For 9 crystals of three elements, the density of states near the Fermi level, maximum atomic spin moment and formation energy were calculated with PBEsol, using GPAW, and are given below.

| crystal | structure | DOS within 0.2 eV of the Fermi level (states/eV per atom) | max. spin moment of an atom (μB) | formation energy (eV/atom) |
|---|---|---|---|---|
| MnFeNi6 | P4/mmm | 0.8 | 3.105 | −0.09 |
| Mn2CoGe | F-43m | 0.8 | 2.557 | −0.18 |
| AlFe2Co | P4/mmm | 0.9 | 1.936 | −0.13 |
| KCrAs | P4/nmm | 0.8 | 1.779 | −0.20 |
| Co3Ni3Cu2 | Pmm2 | 1.1 | 1.673 | 0.08 |
| NbMnSi2 | Pmn2_1 | 0.6 | 1.218 | −0.48 |
| VWO5 | Amm2 | 0.4 | 0.680 | −2.18 |
| YTiO3 | R-3c | 0.4 | 0.645 | −3.24 |
| FeNiP4 | P2/m | 0.2 | 0.584 | −0.56 |

Where the formation energy was higher, the density of states near the Fermi level was usually higher too. One counterexample was FeNiP4, whose formation energy of −0.56 eV/atom was higher than that of YTiO3, at −3.24 eV/atom. Its density of states near the Fermi level, 0.2 states/eV per atom, was nevertheless lower than the 0.4 states/eV per atom found for YTiO3. The calculated formation energy was highest for Co3Ni3Cu2 (0.08 eV/atom) and lowest for YTiO3 (−3.24 eV/atom).